**Table of formation energy, volume per atom and density for crystals of two elements**

Below are the formation energy, volume per atom and density of 7 crystals of two elements. The values come from PET-MAD-S 1.6 calculations done in UPET, not from measurement. Keep in mind that the mean atomic mass comes from the formula alone, not from the calculations.

| crystal | structure | formation energy (eV/atom) | mean atomic mass (u) | volume per atom (Å³) | density (g/cm³) |
|---|---|---|---|---|---|
| TcN | rock salt | 0.4189 | 55.50 | 9.8 | 9.488 |
| LiCu | R-3m | 0.0165 | 35.24 | 12.1 | 4.825 |
| NbW4 | C2/m | -0.0299 | 165.65 | 16.3 | 16.830 |
| Nb3Ru | Fm-3m | -0.1961 | 94.95 | 16.8 | 9.391 |
| CaC2 | C2/c | -0.2049 | 21.37 | 16.4 | 2.159 |
| MoAs2 | C2/m | -0.3000 | 81.93 | 17.2 | 7.913 |
| ZrSi | NiAs type | -0.5537 | 59.65 | 20.4 | 4.863 |

The largest volume per atom belongs to ZrSi, at 20.4 Å³. The smallest belongs to TcN, at 9.8 Å³. As a rule, the formation energy tends to be lower where the volume per atom is larger. Against the tendency, the formation energy of Nb3Ru is higher than that of CaC2 (-0.1961 eV/atom against -0.2049 eV/atom), even though Nb3Ru has the larger volume per atom (16.8 Å³ against 16.4 Å³).